Calculations with SevenNet-0 in SevenNet 0.13.0 gave the mean nearest-neighbour distance and surface energy of 13 films that contain chlorine. These values are collected in the table.

```
crystal          crystal structure    film  mean nearest-neighbour distance (Å)  surface energy (J/m²)
KCl(110)                 rock salt  11.3 Å                                 3.12                    0.3
Cs2TiPCl(11-20)              P-6m2   8.5 Å                                 3.03                   -0.2
Na5Br4Cl(100)               I4/mmm   6.3 Å                                 2.91                    0.3
Tl2Ag2AsCl(100)             Pmn2_1   4.6 Å                                 2.67                    0.1
Na2MnCl4(010)                 Pbam  18.1 Å                                 2.59                    0.3
GaAgSbCl(11-20)                R3m   6.5 Å                                 2.50                    0.2
LiCl(110)                rock salt  19.7 Å                                 2.50                    0.3
Na2ClF(110)                 P4/mmm   8.0 Å                                 2.47                    0.1
CaClF(11-20)              P6_3/mmc   5.9 Å                                 2.39                    0.6
CuAgCl2(11-20)                P3m1   7.9 Å                                 2.31                    0.0
Li2ClF(11-20)                 P3m1  14.2 Å                                 1.99                    0.0
LaCN2Cl(010)                P2_1/m   8.0 Å                                 1.79                    0.5
CsClO4(001)                  F-43m  12.1 Å                                 1.78                    0.1
```

In mean nearest-neighbour distance, KCl(110) leads the table with 3.12 Å. CsClO4(001) comes last with 1.78 Å. Sorting by the mean nearest-neighbour distance does not sort the surface energy in any clear way. With 1.79 Å and 1.78 Å, the mean nearest-neighbour distance of LaCN2Cl(010) and CsClO4(001) is nearly the same. The surface energy of LaCN2Cl(010) is 0.5 J/m², that of CsClO4(001) is 0.1 J/m².